### Elemental crystals: elastic constant C44, volume per atom and bulk modulus

We calculated the elastic constant C44, volume per atom and bulk modulus of 10 elemental crystals with rev-vdW-DF2, using VASP 6.6.1. The results are summarized in the table.

| crystal | structure | C44 (GPa) | volume per atom (Å³) | bulk modulus (GPa) |
|---|---|---|---|---|
| Sn | diamond | 26.1 | 36.11 | 38 |
| As | R-3m | 42.4 | 21.94 | 49 |
| Au | fcc | 31.3 | 17.51 | 157 |
| Ti | fcc | 55.7 | 16.91 | 113 |
| W | bcc | 141.7 | 15.82 | 322 |
| Cu | fcc | 80.8 | 11.71 | 148 |
| Mn | bcc | 132.3 | 10.65 | 237 |
| Ni | fcc | 131.8 | 10.64 | 207 |
| Be | hcp | 165.5 | 7.94 | 121 |
| C | diamond | 558.8 | 5.68 | 438 |

As a rule, the elastic constant C44 is higher where the bulk modulus is higher, though the trend is not strict. The trend does not hold for Ni and Be. Although Ni has a higher bulk modulus (207 GPa versus 121 GPa), its elastic constant C44 is lower, at 131.8 GPa compared with 165.5 GPa. The bulk modulus is highest for C and lowest for Sn, with values of 438 GPa and 38 GPa.